For 7 crystals that contain strontium, the effective electron mass and minimum direct gap are given in the following table. The values were obtained from calculations with RPBE in SIESTA. The crystal structures used here had been relaxed beforehand with a different method, r2SCAN.

| crystal | electron mass (mₑ) | minimum direct gap (eV) |
|---|---|---|
| Sr3Hf2O7 (I4/mmm) | 0.503 | 3.9 |
| SrMg2AsP (P4mm) | 0.321 | 1.8 |
| Sr3Ti2O7 (I4/mmm) | 0.600 | 2.2 |
| SrZn2AsP (P4mm) | 0.187 | 0.5 |
| SrCd2AsP (P4mm) | 0.227 | 0.9 |
| Sr3Sn2O7 (I4/mmm) | 0.336 | 2.7 |
| BaSrHf2O6 (P4/mmm) | 0.468 | 4.0 |

As a rule, crystals with a larger minimum direct gap are seen to have a larger effective electron mass as well, although there are exceptions. An exception to this tendency is formed by BaSrHf2O6 and Sr3Ti2O7. The minimum direct gap of BaSrHf2O6 is larger (4.0 eV against 2.2 eV), yet its effective electron mass (0.468 mₑ) is smaller than that of Sr3Ti2O7 (0.600 mₑ).